# Distance to the site's neighbours and substitution energy for a set of aluminium-doped crystals

The table lists the distance to the site's neighbours and substitution energy of 12 aluminium-doped crystals. All values were calculated with PBE in VASP.

```
crystal,crystal structure,defect,mean distance to neighbours (Å),substitution energy (eV)
SiO2,P3_121,"Al-doped, cell of 27 atoms",1.7446,2.26
Si3GeO8,P1,"Al-doped, cell of 24 atoms",1.7473,2.28
Ga2CoO4,spinel,"Al-doped, cell of 28 atoms",1.8399,-3.59
Si3N4,P6_3/m,"Al-doped, cell of 28 atoms",1.8413,1.28
SiGe5N8,Pm,"Al-doped, cell of 28 atoms",1.8641,-1.37
Zn2SiSnO6,R3,"Al-doped, cell of 40 atoms",2.0027,-1.90
Si5SnC6,P31m,"Al-doped, cell of 36 atoms",2.0235,1.29
CoSi,P2_13,"Al-doped, cell of 32 atoms",2.5686,0.11
Sn2TeS3,Ima2,"Al-doped, cell of 24 atoms",2.5888,-1.23
Ti2PdPtSi2,Pmn2_1,"Al-doped, cell of 24 atoms",2.6337,0.70
LuInCu2,Heusler,"Al-doped, cell of 32 atoms",2.7092,-0.26
Mo3Si,Fm-3m,"Al-doped, cell of 32 atoms",2.7136,0.17
```

There is no clear link between the substitution energy and the distance to the site's neighbours here. The distance to the site's neighbours is largest for Al-doped Mo3Si (2.7136 Å) and smallest for Al-doped SiO2 (1.7446 Å).